The volume per atom, density and net spin moment per atom in this table rest on calculations with WC in Quantum ESPRESSO 7.5 and cover 6 crystals that contain silicon. The calculations do not produce the mean atomic mass. The formula alone determines it.

```
crystal                volume per atom (Å³)  density (g/cm³)  mean atomic mass (u)  net moment per atom (μB)
HfCoSi (half-Heusler)                  15.8              9.3                  88.5                      0.11
VPtSi (half-Heusler)                   16.0              9.5                  91.4                      0.33
MnCoRuSi (F-43m)                       11.8              8.5                  60.8                      1.00
CoMoSi (half-Heusler)                  13.9              7.3                  61.0                      0.17
FeCoRuSi (F-43m)                       11.7              8.6                  61.0                      1.15
CoSi (CsCl type)                       10.5              6.9                  43.5                      0.23
```

Crystals with a higher mean atomic mass tend to have a larger volume per atom as well, though not in every case. Against the trend, the volume per atom of FeCoRuSi is smaller than that of MnCoRuSi, 11.7 Å³ against 11.8 Å³, although its mean atomic mass is higher, 61.0 u against 60.8 u.